**Calculated Fermi velocity and maximum atomic spin moment for crystals that contain cobalt**

I calculated the Fermi velocity and maximum atomic spin moment for 7 crystals that contain cobalt with LDA, using GPAW 26.7.0, and put the results in the table below. Structural relaxation was done separately, with PBEsol, before any of these values were calculated.

| crystal | structure | mean Fermi velocity (×10⁵ m/s) | max. spin moment of an atom (μB) |
|---|---|---|---|
| NbMnTlCo | F-43m | 1.53 | 0.00 |
| AlCo | P3m1 | 2.44 | 1.14 |
| Co2CuRu | C2/m | 2.11 | 0.70 |
| CoNiRu2 | P3m1 | 3.04 | 1.28 |
| Fe2CoPt | P-6m2 | 2.40 | 2.55 |
| CoMoSi | half-Heusler | 1.82 | 0.00 |
| Co2Pt | CdI2 type | 4.02 | 1.74 |

With 2.44 ×10⁵ m/s and 2.40 ×10⁵ m/s, AlCo and Fe2CoPt are almost level in Fermi velocity. Their maximum atomic spin moment is another matter: 1.14 μB against 2.55 μB. Crystals with a higher Fermi velocity mostly have a larger maximum atomic spin moment as well, though not in every case. CoNiRu2 and Fe2CoPt go against it. The Fermi velocity of CoNiRu2 is higher than that of Fe2CoPt (3.04 ×10⁵ m/s and 2.40 ×10⁵ m/s), but the maximum atomic spin moment of CoNiRu2 is smaller: 1.28 μB compared with 2.55 μB.